For 18 crystals of space group R3m, the elastic constant C13 and longitudinal speed of sound listed here were obtained from calculations with MACE-MPA-0, carried out in MACE.

| crystal | C13 (GPa) | longitudinal speed of sound (km/s) |
|---|---|---|
| GaIn3Sb4 | 24.4 | 3.53 |
| Mn2TeSe | 25.3 | 3.57 |
| LaInTeO | 24.8 | 3.60 |
| ZnHgS2 | 37.2 | 3.84 |
| CaZrPI | 29.3 | 4.00 |
| GaInAs2 | 30.6 | 4.02 |
| NiAg2Ru | 73.1 | 4.36 |
| Fe2NiPt | 108.7 | 4.50 |
| KScPBr | 22.0 | 4.57 |
| Ni2PdPt | 132.9 | 4.83 |
| CdCoO2 | 83.8 | 4.97 |
| Zr4NiPt3Ge4 | 116.4 | 5.06 |
| VWC2 | 179.7 | 5.10 |
| HfNbSiC | 119.2 | 5.35 |
| ZrHfNO | 165.8 | 5.57 |
| MgSnN2 | 70.2 | 6.49 |
| ZrHf2SnO8 | 205.5 | 6.52 |
| Al8C4S3O | 31.4 | 7.74 |

Of the crystals in the table, ZrHf2SnO8 has the highest elastic constant C13, at 205.5 GPa, and KScPBr the lowest, at 22.0 GPa. Taken as a whole, the table shows a higher longitudinal speed of sound for crystals whose elastic constant C13 is higher. The tendency does not hold for Ni2PdPt and Al8C4S3O. With an elastic constant C13 of 132.9 GPa, Ni2PdPt lies above Al8C4S3O at 31.4 GPa, yet the longitudinal speed of sound of Ni2PdPt is lower, with 4.83 km/s against 7.74 km/s. The same irregularity appears in the comparison of ZnHgS2 with KScPBr. Here the elastic constant C13 of ZnHgS2 (37.2 GPa) is higher than that of KScPBr (22.0 GPa), and yet the longitudinal speed of sound of ZnHgS2 is lower, 3.84 km/s against 4.57 km/s.